Calculations with PBEsol in CP2K supplied the effective hole mass and volume per atom shown below for 12 crystals of four elements.

```
crystal	structure	hole mass (mₑ)	volume per atom (Å³)
Cs2SnPbI6	P4/mmm	0.1	49.6
Cs2TeBr5Cl	I4mm	1.4	35.7
Cd2Pb6Se5S3	Pm	0.2	26.7
Cs2BiSbO4	C2	2.6	24.2
Al8In2As5P5	Cm	0.4	23.0
K2TaNbO6	C2	1.6	15.7
Sr2NbSbO6	I4/m	0.3	14.4
Ti2SnPbO6	P4mm	0.4	13.0
Ba2MgSO6	Fm-3m	1.4	12.2
LuV2BiO8	I-4	1.3	12.1
Sc3AlIn2N6	Pmm2	0.5	11.4
Sc2AlGaN4	P2/m	0.6	10.1
```

The volume per atom is largest for Cs2SnPbI6 and smallest for Sc2AlGaN4, the two values being 49.6 Å³ and 10.1 Å³. No consistent connection between the effective hole mass and the volume per atom can be seen among these crystals. Splitting the table gives a mean volume per atom of 36.5 Å³ for the 3 crystals that contain caesium and of 15.4 Å³ for all others.